Each row of the table is one of 7 crystals of space group P-62m. The net spin moment per atom and density of states near the Fermi level are given for each. The calculations used rev-vdW-DF2 and were run in VASP. The structures used here were not relaxed with the same method. They had been relaxed with PBE first.

```
crystal,net moment per atom (μB),DOS within 0.2 eV of the Fermi level (states/eV per atom)
MnCoP,1.0,0.592
MnNiP,0.8,0.638
MnCuP,0.8,0.681
MnPtP,1.0,0.692
TiCrB,0.2,0.814
MnAuP,1.3,0.845
TiCrSb,0.6,0.955
```

Now compare net spin moment per atom and density of states near the Fermi level. In this table there is no clear relation between them. Which crystal has the highest density of states near the Fermi level? It is TiCrSb, at 0.955 states/eV per atom. The lowest belongs to MnCoP, at 0.592 states/eV per atom.